Crystals of space group P2_1: formation energy, lattice parameter a and density

We calculated the formation energy, lattice parameter a and density for 8 crystals of space group P2_1, using PBE in CP2K, and collected the results in the table that follows. We didn't calculate the mean atomic mass. You can read it off the chemical formula.

```
crystal,formation energy (eV/atom),a (Å),mean atomic mass (u),density (g/cm³)
SiAsPO7,-1.6931,4.4629,24.6,3.911
ScTaO4,-3.2078,5.0383,48.3,7.278
Zr2TeSO2,-2.2280,5.9264,62.4,5.923
Co2SbAsS2,-0.3026,5.7489,63.1,6.597
Ru2SiGe,-0.3977,4.8228,75.7,8.909
PdIrGe2,-0.1579,4.9795,111.0,11.799
PdPtGe2,-0.2766,5.1263,111.7,11.131
InSn2,0.0495,4.5086,117.4,6.792
```

If you run down the column, InSn2 has the highest formation energy at 0.0495 eV/atom, and ScTaO4 has the lowest at −3.2078 eV/atom. There is a tendency here: where the mean atomic mass is higher, the formation energy is usually higher too.

The tendency does not hold for every pair. ScTaO4 has the higher mean atomic mass (48.3 u against 24.6 u for SiAsPO7), yet its formation energy of −3.2078 eV/atom is lower than that of SiAsPO7, at −1.6931 eV/atom. If you split the table, the 3 crystals that contain oxygen come to a mean formation energy of −2.3763 eV/atom, and the rest to −0.2171 eV/atom. For Zr2TeSO2 and Co2SbAsS2 the mean atomic mass barely differs (62.4 u, 63.1 u), whereas the formation energy clearly does (−2.2280 eV/atom, −0.3026 eV/atom).